# Ionisation energy, minimum direct gap and electron affinity of films with (11-20) faces that contain chlorine: calculated values

Listed below are the ionisation energy, minimum direct gap and electron affinity of 9 films with (11-20) faces that contain chlorine. All values were calculated at the PBE level, with VASP used throughout. Structural relaxation had been performed with PBEsol before the calculations reported here.

| crystal | crystal structure | film | ionisation energy (eV) | minimum direct gap (eV) | electron affinity (eV) |
|---|---|---|---|---|---|
| Cs2BrCl(11-20) | R-3m | 10.0 Å | 5.331 | 4.000 | 1.330 |
| Na2HCl(11-20) | R-3m | 7.4 Å | 4.819 | 3.347 | 1.500 |
| Tl2BrCl(11-20) | R-3m | 9.1 Å | 5.458 | 2.956 | 2.519 |
| Li4PCl(11-20) | R-3m | 10.5 Å | 4.037 | 1.280 | 2.756 |
| LiCuBrCl(11-20) | P3m1 | 5.8 Å | 5.310 | 2.623 | 2.761 |
| NaAgBrCl(11-20) | R3m | 8.1 Å | 5.562 | 2.417 | 3.160 |
| Cd4BiPCl2(11-20) | – | 9 Å, Bi at the surface | 4.696 | 0.718 | 3.979 |
| Cd2AsCl(11-20) | R3m | 8.8 Å | 5.170 | 0.898 | 4.273 |
| Cd2PCl(11-20) | – | 9 Å, P at the surface | 5.308 | 0.952 | 4.356 |

The electron affinity and the minimum direct gap are found to change in opposite directions in most cases. Not every pair fits. For Cd2PCl(11-20) the electron affinity is 4.356 eV and the minimum direct gap is 0.952 eV. For Cd4BiPCl2(11-20) they are 3.979 eV and 0.718 eV. The minimum direct gap of Cd2PCl(11-20) is larger, although its electron affinity is larger. Although Li4PCl(11-20) and LiCuBrCl(11-20) have almost equal electron affinities (2.756 eV and 2.761 eV), a clear difference in the minimum direct gap is found, with 1.280 eV against 2.623 eV. The minimum direct gap ranges from 0.718 eV for Cd4BiPCl2(11-20) to 4.000 eV for Cs2BrCl(11-20). The 3 crystals that contain cadmium have a mean minimum direct gap of 0.856 eV, while the mean for the others is 2.771 eV.